Band gap and formation energy across crystals of space group I-4m2 that contain tellurium

This table brings together 15 crystals of space group I-4m2 that contain tellurium and reports their band gap and formation energy, which we compute with PBEsol in VASP 6.6.1. The mean atomic mass does not come from the calculations but follows directly from the formula.

```
crystal      mean atomic mass (u)  band gap (eV)  formation energy (eV/atom)
GeBi2Te4                    143.0            0.0                      -0.050
InPbBiTe4                   148.8            0.0                      -0.133
SnAs2Te4                    111.3            0.0                       0.041
MgPb4Te3Se2                 139.4            0.4                      -0.339
NaTlTe2                     120.6            0.0                      -0.279
SnSb2Te4                    124.7            0.0                      -0.070
ZnHg2Te3                    141.6            0.0                      -0.218
Hg3Te2S                     148.2            0.0                      -0.127
Hg5TeS4                     125.9            0.0                      -0.151
InGeSbTe4                   117.1            0.0                      -0.058
Mn2HgTe3                    115.5            0.0                       0.037
Hg5Te3Se2                   154.4            0.0                      -0.154
Zn2CdTe3                    104.3            0.9                      -0.383
GeBi2Te2Se2                 129.1            0.0                      -0.101
Zn5Te4Se                     91.6            1.1                      -0.440
```

Crystals with a higher formation energy tend to have a smaller band gap.

Band gaps calculated with PBEsol are usually smaller than measured ones. Whether all of these crystals can be made is a question that calculations of this kind do not answer, and some of them exist only on paper.